**Results for crystals that contain tantalum: formation energy, minimum direct gap, mean nearest-neighbour distance and density**

The table gives formation energy, minimum direct gap, mean nearest-neighbour distance and density of 13 crystals that contain tantalum. These are calculated values, obtained with r2SCAN in VASP 6.6.1.

| crystal | formation energy (eV/atom) | minimum direct gap (eV) | mean nearest-neighbour distance (Å) | density (g/cm³) |
|---|---|---|---|---|
| TaVAl2O8 (P2) | −3.035 | 2.2 | 1.84 | 5.95 |
| YTaNbAlO8 (P2) | −3.296 | 4.0 | 1.93 | 6.24 |
| LuScTa2O8 (P2) | −3.564 | 4.7 | 1.96 | 8.18 |
| YTaO4 (I-4m2) | −3.496 | 3.5 | 2.02 | 6.27 |
| Lu2TaN3O (Immm) | −1.890 | 0.5 | 2.04 | 10.56 |
| LaTaO4 (Cmmm) | −3.302 | 3.2 | 2.05 | 7.18 |
| TaSN (C2/m) | −0.996 | 1.9 | 2.06 | 6.44 |
| Sr2TaAlO6 (Fm-3m) | −3.411 | 4.1 | 2.09 | 6.72 |
| Rb2TaNbO6 (Pmm2) | −2.803 | 2.9 | 2.10 | 6.63 |
| Rb3TaNb2O9 (Cm) | −2.706 | 3.0 | 2.10 | 6.19 |
| ScTaCd2O6 (P4/mmm) | −2.346 | 0.6 | 2.10 | 7.07 |
| LaTa2AlSe8 (C2) | −1.013 | 0.8 | 2.51 | 6.07 |
| TaRuP (half-Heusler) | −0.607 | 1.9 | 2.52 | 10.52 |

In most cases, a larger minimum direct gap goes with a lower formation energy. TaRuP and Lu2TaN3O go against this. TaRuP has the larger minimum direct gap (1.9 eV against 0.5 eV), yet its formation energy is higher: −0.607 eV/atom against −1.890 eV/atom. Compare also TaSN with ScTaCd2O6. The minimum direct gap is larger for TaSN (1.9 eV) than for ScTaCd2O6 (0.6 eV). The formation energy does not follow. It is higher for TaSN (−0.996 eV/atom) than for ScTaCd2O6 (−2.346 eV/atom). TaRuP has the highest formation energy in the table, at −0.607 eV/atom. LuScTa2O8 has the lowest, at −3.564 eV/atom. For crystals that contain oxygen (10 of them), the average formation energy is −2.985 eV/atom. For the others it is −0.872 eV/atom.